### Table of formation energies for crystals of space group P3m1 that contain tin

The following table gives the formation energies for 10 crystals of space group P3m1 that contain tin. The values are results of PBE calculations run in GPAW. The mean atomic mass in the table is not a calculated result but follows directly from the chemical formula.

\begin{tabular}{lrr}
\hline
crystal & mean atomic mass (u) & formation energy (eV/atom) \\
\hline
ZrNbSnO6 & 44 & -2.3836 \\
Si8Ge3Sn & 47 & 0.0709 \\
Si3Ge5Sn2 & 68 & 0.0923 \\
Si3Ge7Sn2 & 69 & 0.0823 \\
Nb3Ge2SnC2 & 71 & 0.3948 \\
Si5Sn7 & 81 & 0.1649 \\
Ge3Sn7C2 & 89 & 0.5072 \\
CuAg2Sn & 99 & 0.1541 \\
TaSnPbC & 130 & 0.7087 \\
SiSnPb4 & 163 & 0.2961 \\
\hline
\end{tabular}

Of all crystals listed, TaSnPbC shows the highest formation energy (0.7087 eV/atom). At the other end of the range stands ZrNbSnO6, with -2.3836 eV/atom. Ordering the crystals by mean atomic mass shows that the formation energy mostly follows. Those with a higher mean atomic mass usually have a higher formation energy. Against this tendency, CuAg2Sn has a higher mean atomic mass than Nb3Ge2SnC2 (99 u and 71 u) but a lower formation energy (0.1541 eV/atom and 0.3948 eV/atom). For the rest of the table the mean formation energy is -0.2176 eV/atom, whereas for the 3 crystals that contain carbon it is 0.5369 eV/atom.